Using PBE0@PBE in GPAW, we calculated the minimum direct gaps of 8 crystals that contain arsenic, and the results are listed below. Before these calculations, the crystal structures were relaxed with r2SCAN+D3(BJ). Unlike the other columns, the mean atomic mass comes straight from the formula rather than from the calculations.

```
crystal      structure  minimum direct gap (eV)  mean atomic mass (u)
Bi2As4Te8Se         Cm                    1.190                121.16
SbAsI6              R3                    3.315                119.76
AsI3               R-3                    3.566                113.91
WAsBr           P6_3mc                    2.254                112.89
AsSI              Pnma                    2.956                 77.96
As2Se3          P2_1/c                    2.986                 77.35
AsS             P2_1/c                    3.170                 53.49
AlB4As2N3           Cm                    2.639                 26.21
```

- At the top end of the minimum direct gap range sits AsI3 with 3.566 eV, and at the bottom end sits Bi2As4Te8Se with 1.190 eV.
- There is no obvious link between mean atomic mass and minimum direct gap among these crystals.
- Bi2As4Te8Se and SbAsI6 have nearly the same mean atomic mass (121.16 u and 119.76 u), but their minimum direct gap differs clearly: 1.190 eV against 3.315 eV.
- On average, the minimum direct gap is 3.279 eV for the 3 crystals that contain iodine, and 2.448 eV for the others.